Calculated densities of states near the Fermi level of crystals of three elements

We calculate the densities of states near the Fermi level of 20 crystals of three elements. We use LDA and run the calculations in SIESTA. The table below shows the results. The crystal structures come from an earlier relaxation with PBEsol. The formula fixes the mean atomic mass. The calculations do not produce it.

\begin{tabular}{lrr}
\hline
crystal & mean atomic mass (u) & DOS within 0.2 eV of the Fermi level (states/eV per atom) \\
\hline
SiGe2C (P3m1) & 46.34 & 0.17 \\
NiPt5Si3 (Amm2) & 124.26 & 0.22 \\
WSiO4 (Cmmm) & 45.99 & 0.30 \\
Ta2NbC3 (Immm) & 81.81 & 0.31 \\
ScVSi2 (Pmc2\_1) & 38.02 & 0.35 \\
MoSiC (I4mm) & 45.35 & 0.40 \\
HfTiN (Pmn2\_1) & 80.12 & 0.46 \\
Ti2CrN3 (P-3m1) & 31.63 & 0.51 \\
Zr2VN3 (Immm) & 45.90 & 0.56 \\
TiNbO4 (Cmmm) & 34.13 & 0.56 \\
Zr2InAu2 (P4/mbm) & 138.24 & 0.61 \\
Co2Pd4Si3 (Amm2) & 69.76 & 0.65 \\
FeCoB2 (Amm2) & 34.10 & 0.67 \\
NbPdGe (P4/nmm) & 90.65 & 0.67 \\
Mn3Ni2Pd (P2/m) & 64.77 & 0.68 \\
HfWO4 (Cmmm) & 71.05 & 0.71 \\
Ta2CuRu (I4/mmm) & 131.63 & 0.71 \\
FeCoB (Fmmm) & 41.86 & 0.91 \\
TiCoMo (Ima2) & 67.58 & 1.04 \\
TiNbNi4 (F-43m) & 62.59 & 1.56 \\
\hline
\end{tabular}

The density of states near the Fermi level neither rises nor falls in any clear way with the mean atomic mass here. The 3 crystals that contain carbon have a mean density of states near the Fermi level of 0.29 states/eV per atom. The others have a mean of 0.66 states/eV per atom. The density of states near the Fermi level of TiNbNi4 is 1.56 states/eV per atom. This is the highest value here. The lowest value belongs to SiGe2C, at 0.17 states/eV per atom.